**A table of crystals that contain tellurium with densities of states near the Fermi level**

The densities of states near the Fermi level below are computed values. We got them with PBE in FLEUR MaX-R8.1, for 20 crystals that contain tellurium. Before these runs, the structures had already been relaxed, using PBEsol. Everything is calculated except the mean atomic mass. That one you read off the formula.

<table>
<tr><th>crystal</th><th>structure</th><th>mean atomic mass (u)</th><th>DOS within 0.2 eV of the Fermi level (states/eV per atom)</th></tr>
<tr><td>AuBiTe2</td><td>P3m1</td><td>165.29</td><td>0.28</td></tr>
<tr><td>HgTe</td><td>NiAs type</td><td>164.09</td><td>0.44</td></tr>
<tr><td>HgTe</td><td>rock salt</td><td>164.09</td><td>0.57</td></tr>
<tr><td>Hg2TeSe</td><td>P4/mmm</td><td>151.94</td><td>0.54</td></tr>
<tr><td>Bi3Sb2Te5</td><td>R-3m</td><td>150.85</td><td>0.56</td></tr>
<tr><td>PtPb3TeSe3</td><td>P4/mmm</td><td>147.65</td><td>0.33</td></tr>
<tr><td>RbAuTe2</td><td>P6_3/mmc</td><td>134.41</td><td>1.02</td></tr>
<tr><td>CdTe</td><td>I-4m2</td><td>120.00</td><td>0.35</td></tr>
<tr><td>AlAuTe2</td><td>P3m1</td><td>119.79</td><td>0.26</td></tr>
<tr><td>PdTe</td><td>NiAs type</td><td>117.01</td><td>0.49</td></tr>
<tr><td>GaIn3Te4</td><td>Cmmm</td><td>115.57</td><td>0.43</td></tr>
<tr><td>Bi2TeO2</td><td>I4/mmm</td><td>115.51</td><td>0.04</td></tr>
<tr><td>Cd3Te2Se</td><td>P-3m1</td><td>111.90</td><td>0.33</td></tr>
<tr><td>TiSnTe</td><td>P3m1</td><td>98.06</td><td>0.62</td></tr>
<tr><td>FeTe</td><td>NiAs type</td><td>91.72</td><td>0.82</td></tr>
<tr><td>Cu3Te2</td><td>P4mm</td><td>89.17</td><td>0.38</td></tr>
<tr><td>ScTe</td><td>P6_3/mmc</td><td>86.28</td><td>0.53</td></tr>
<tr><td>Zn3TeSe2</td><td>P-3m1</td><td>80.28</td><td>0.24</td></tr>
<tr><td>Ga2TeS2</td><td>I4/mmm</td><td>66.23</td><td>0.65</td></tr>
<tr><td>VCuTeO</td><td>P4/nmm</td><td>64.52</td><td>0.47</td></tr>
</table>

The density of states near the Fermi level runs from 0.04 states/eV per atom for Bi2TeO2 up to 1.02 states/eV per atom for RbAuTe2. What about the density of states near the Fermi level and the mean atomic mass? In this table I don't see a clear link between them. The density of states near the Fermi level of Hg2TeSe is 0.54 states/eV per atom. For ScTe it's 0.53 states/eV per atom. Almost the same. But the mean atomic mass is 151.94 u for one and 86.28 u for the other.